Crystals of space group R3m compared by longitudinal speed of sound, Young's modulus and effective hole mass

The longitudinal speed of sound, Young's modulus and effective hole mass shown here were calculated for 15 crystals of space group R3m with CP2K 2026.2 at the LDA level.

| crystal | longitudinal speed of sound (km/s) | Young's modulus (GPa) | hole mass (mₑ) |
|---|---|---|---|
| AlInCdO4 | 5.90 | 102 | 2.441 |
| ScAlSb2O6 | 5.56 | 119 | 1.529 |
| GaBN2 | 9.12 | 359 | 0.596 |
| Al7AsP6 | 7.59 | 122 | 0.459 |
| CdPbSeS | 3.53 | 59 | 0.455 |
| AlBP2 | 8.91 | 186 | 0.344 |
| Al4As3P | 6.28 | 112 | 0.279 |
| Al4Sb3As | 4.98 | 86 | 0.218 |
| Ga7AsP6 | 6.02 | 136 | 0.217 |
| AsPTe2Se | 3.70 | 70 | 0.180 |
| ZnCdTe2 | 3.56 | 52 | 0.161 |
| GeTe | 3.77 | 82 | 0.148 |
| AlGaSbAs | 4.86 | 95 | 0.121 |
| Al2Ga2Sb3As | 4.65 | 89 | 0.106 |
| SiGe9 | 5.38 | 137 | 0.068 |

- GaBN2 has the highest longitudinal speed of sound in the table (9.12 km/s), and CdPbSeS has the lowest longitudinal speed of sound (3.53 km/s).
- A higher longitudinal speed of sound tends to come with a higher Young's modulus.
- Al4As3P and SiGe9 go against this. Al4As3P has the higher longitudinal speed of sound (6.28 km/s against 5.38 km/s), yet its Young's modulus, 112 GPa, is lower than that of SiGe9, 137 GPa.
- Crystals that contain tellurium, 3 in number, average 3.68 km/s in longitudinal speed of sound, compared with 6.07 km/s for the rest.